The table lists the defect formation energy and maximum shift of a host atom of 11 silicon vacancies. All values were calculated with PET-OMAD-S in UPET 0.3.1.

```
crystal   crystal structure                                                                  defect  defect formation energy (eV)  max. shift of a host atom (Å)
SiP2                   Pa-3                                            Si vacancy, cell of 23 atoms                         2.803                           0.12
HfTi3Si4                 Pm                              Si vacancy (site 1 of 4), cell of 31 atoms                         2.458                           0.12
TiTaSi4                F222                             Si vacancy (10-fold site), cell of 35 atoms                         2.246                           0.10
Ni2SiGe                Pmm2                                            Si vacancy, cell of 31 atoms                         2.160                           0.11
SiC                     R3m                              Si vacancy (site 2 of 5), cell of 39 atoms                         7.046                           0.22
Ti4Si3Ge               P2/m                              Si vacancy (site 2 of 3), cell of 31 atoms                         1.710                           0.09
Si5C                   P3m1                              Si vacancy (site 5 of 5), cell of 23 atoms                         2.262                           0.46
NaAlSi               P4/nmm  Si vacancy, +0.75% biaxial strain in the (001) plane, cell of 23 atoms                         1.263                           0.07
BaSc4Si3             P4/mmm                              Si vacancy (5-fold site), cell of 31 atoms                         2.425                           0.17
Si7C                  P-43m                              Si vacancy (next to 1 C), cell of 31 atoms                         2.196                           0.44
ZrSi2                  Cmcm                    Si vacancy (next to 4 Si and 4 Zr), cell of 29 atoms                         1.962                           0.04
```

As a rule of thumb, a higher defect formation energy comes with a larger maximum shift of a host atom in this table. Some crystals do not follow it. The trend does not hold for the Si vacancy in SiP2 and the Si vacancy in Si7C. Defect formation energy: 2.803 eV for the Si vacancy in SiP2, 2.196 eV for the Si vacancy in Si7C. Maximum shift of a host atom: 0.12 Å for the Si vacancy in SiP2, 0.44 Å for the Si vacancy in Si7C. So the Si vacancy in SiP2 has the higher defect formation energy, but its maximum shift of a host atom is smaller. The maximum shift of a host atom is largest for the Si vacancy in Si5C and smallest for the Si vacancy in ZrSi2. The values are 0.46 Å and 0.04 Å.

The defects are neutral. Their energies are for atoms exchanged with the pure elements.